## Crystals that contain tin: volume per atom and density

For 12 crystals that contain tin I calculated the volume per atom and density with r2SCAN, running the calculations in GPAW 26.7.0. The table lists the results. The mean atomic mass follows from the chemical formula alone, so it is not a computed result.

| crystal | volume per atom (Å³) | mean atomic mass (u) | density (g/cm³) |
|---|---|---|---|
| SnO2 (P4_2/mnm) | 12.006 | 50.24 | 6.948 |
| GeSnO4 (Pnc2) | 10.456 | 42.56 | 6.758 |
| Si5Sn (P-3m1) | 22.137 | 43.19 | 3.240 |
| SnPb3S4 (P4/mmm) | 26.103 | 108.57 | 6.907 |
| SiSn3C4 (P-43m) | 14.377 | 54.03 | 6.241 |
| Ti4PdPt3Sn4 (P-43m) | 19.721 | 113.16 | 9.528 |
| InSn (CsCl type) | 26.467 | 116.76 | 7.326 |
| Cs2SnF6 (Fm-3m) | 21.237 | 55.39 | 4.331 |
| AuSn4 (Ccce) | 25.450 | 134.36 | 8.767 |
| GeSn (Iba2) | 26.243 | 95.67 | 6.053 |
| SnPbTeSe (P4/mmm) | 31.097 | 133.12 | 7.109 |
| Sr3Zr2SnO9 (P4/mmm) | 13.920 | 47.20 | 5.631 |

The density is highest for Ti4PdPt3Sn4, at 9.528 g/cm³, and lowest for Si5Sn, at 3.240 g/cm³. On the whole, a higher mean atomic mass goes with a higher density in this table. Cs2SnF6 has a higher mean atomic mass than GeSnO4 (55.39 u against 42.56 u), yet its density is lower (4.331 g/cm³ against 6.758 g/cm³). Cs2SnF6 is the less dense of the two even though its atoms are heavier. The reason is that they take up more room, 21.237 Å³ per atom against 10.456 Å³ for GeSnO4, and density is the mean atomic mass divided by the volume per atom. The tendency likewise fails for GeSn against SnO2. The mean atomic mass is higher for GeSn (95.67 u) than for SnO2 (50.24 u), while the density is lower for GeSn (6.053 g/cm³) than for SnO2 (6.948 g/cm³). Although its atoms are heavier, GeSn is less dense than SnO2. Its volume per atom is 26.243 Å³, compared with 12.006 Å³ for SnO2. Density is the mean atomic mass over the volume per atom, so the larger volume accounts for the difference.